## Calculated band gaps for crystals that contain bromine

For 20 crystals that contain bromine, the band gaps were calculated with r2SCAN using GPAW, and the table gives the results. The crystal structures were relaxed beforehand with PBE. The mean atomic mass column is derived from each formula rather than computed.

```
crystal	structure	mean atomic mass (u)	band gap (eV)
CsTlIBr	P4/mmm	136	3.13
Tl2BrCl	P4/mmm	131	2.44
CsTlBrCl	P4mm	113	3.33
CsGeI2Br	Pmmm	108	1.82
Cd2AsBr	P3m1	95	0.00
LaCeBr6	P-6	95	0.00
Cs3KBr4	Im-3m	95	4.60
AgBr	rock salt	94	1.26
CsRbSn2Br6	P4/mmm	94	0.76
Nb3As3I2Br	Cm	93	0.00
Cu3I2Br	Cc	87	1.31
In2BrCl	P4/mmm	86	1.44
CsAlBr4	Pnma	80	4.92
Sr2AgCBr	P4/mmm	75	0.00
GaCuAsBr	I2_12_12_1	72	0.35
LiCuIBr	R3m	69	1.57
CoNiPBr	P3m1	57	0.00
NaBr	rock salt	51	4.87
Na3LiBrCl3	Ima2	33	4.89
Li6Br3N	I4/m	30	2.76
```

With almost equal band gaps of 4.92 eV and 4.89 eV, the crystals CsAlBr4 and Na3LiBrCl3 still differ in mean atomic mass, at 80 u and 33 u. The band gap and the mean atomic mass vary here without an evident connection.